Below you'll find minimum direct gap and ionisation energy of 8 films with (11-20) faces that contain arsenic, as calculated with MS2 in GPAW. For the structures themselves, a prior relaxation with PBE was used.

| crystal | crystal structure | film | minimum direct gap (eV) | ionisation energy (eV) |
|---|---|---|---|---|
| CaGa2As2(11-20) | R-3m | 4.0 Å | 1.35 | 4.208 |
| Ga3SbAsP(11-20) | P3m1 | 6.2 Å | 0.54 | 5.187 |
| GaInAs2(11-20) | R3m | 4.2 Å | 1.89 | 5.346 |
| GaInSbAs(11-20) | P3m1 | 4.4 Å | 1.62 | 5.351 |
| AlInAs2(11-20) | R3m | 8.4 Å | 1.56 | 5.381 |
| GaAlAs2(11-20) | R3m | 4.1 Å | 2.16 | 5.668 |
| Al2AsP(11-20) | R3m | 17.9 Å | 1.72 | 5.739 |
| AlAs(11-20) | wurtzite | 8.1 Å | 2.01 | 5.797 |

Mostly, the crystals with a higher ionisation energy also show a larger minimum direct gap. An exception shows up with AlInAs2(11-20), whose ionisation energy of 5.381 eV is higher than that of GaInAs2(11-20) (5.346 eV). Its minimum direct gap, 1.56 eV, is nonetheless smaller than the 1.89 eV of GaInAs2(11-20). Mean minimum direct gap: 1.86 eV for the 4 crystals that contain aluminium, 1.35 eV for all the others. GaAlAs2(11-20) has the largest minimum direct gap here (2.16 eV), and Ga3SbAsP(11-20) the smallest (0.54 eV).